## Computed work function, density of states near the Fermi level, surface energy and mean nearest-neighbour distance of films with (110) faces that contain vanadium

The values of work function, density of states near the Fermi level, surface energy and mean nearest-neighbour distance below were calculated, not measured. They cover 9 films with (110) faces that contain vanadium and were obtained with PBEsol in VASP 6.6.1.

| crystal | crystal structure | film | work function (eV) | DOS within 0.2 eV of the Fermi level (states/eV per atom) | surface energy (J/m²) | mean nearest-neighbour distance (Å) |
|---|---|---|---|---|---|---|
| V2RuMo(110) | Heusler | 6.4 Å | 4.8 | 0.8 | 3.14 | 2.534 |
| TaVRu2(110) | P4/mmm | 8.3 Å | 4.8 | 1.1 | 2.94 | 2.554 |
| V(110) | bcc | 16.7 Å | 4.9 | 1.7 | 2.67 | 2.510 |
| VFe(110) | CsCl type | 8.0 Å | 4.6 | 1.1 | 2.66 | 2.372 |
| VNi2(110) | Immm | 4.1 Å | 4.8 | 0.8 | 2.44 | 2.324 |
| Hf2VRh(110) | P4/mmm | 6.8 Å | 4.3 | 1.6 | 2.26 | 2.718 |
| TaVC2(110) | P4/mmm | 6.5 Å | 3.8 | 0.6 | 1.65 | 2.083 |
| VNiP(110) | half-Heusler | 9.5 Å | 4.6 | 1.2 | 1.62 | 2.275 |
| Nb2VCN2(110) | I4/mmm | 8.6 Å | 3.5 | 0.6 | 1.42 | 2.082 |

Sorting by the work function roughly sorts the crystals by the surface energy as well, in the same direction. V(110) and V2RuMo(110) go against the tendency. The work function is larger for V(110), at 4.9 eV against 4.8 eV. Its surface energy is still lower, at 2.67 J/m² against 3.14 J/m². The surface energy ranges from 1.42 J/m² for Nb2VCN2(110) to 3.14 J/m² for V2RuMo(110).